**Results for crystals that contain zinc: band gaps**

Below are band gaps for 10 crystals that contain zinc. These are calculated values, obtained with HSE06 in VASP 6.6.1. Structures were taken from an earlier relaxation with r2SCAN+rVV10. Mean atomic masses are given from the formula and are not calculation results.

```
crystal     structure  mean atomic mass (u)  band gap (eV)
Mg2ZnSn3O6         Pm                    47            1.9
ZnS              Cmcm                    49            1.2
ZnWO4          I4_1/a                    52            3.4
Zn2GeSn3O6       P4mm                    55            2.0
ZnCdSnO3         P4mm                    57            0.6
Zn2CdSn3O6       P4mm                    58            0.9
ZnSn3O4          Amm2                    61            1.3
ZnPbO2           P4mm                    76            1.7
ZnCdPb2O4        P4mm                    82            2.2
ZnPbSe2         P-6m2                   108            0.7
```

For these crystals, the band gap and the mean atomic mass appear unrelated. ZnWO4 has the largest band gap in the table, at 3.4 eV. ZnCdSnO3 has the smallest, at 0.6 eV.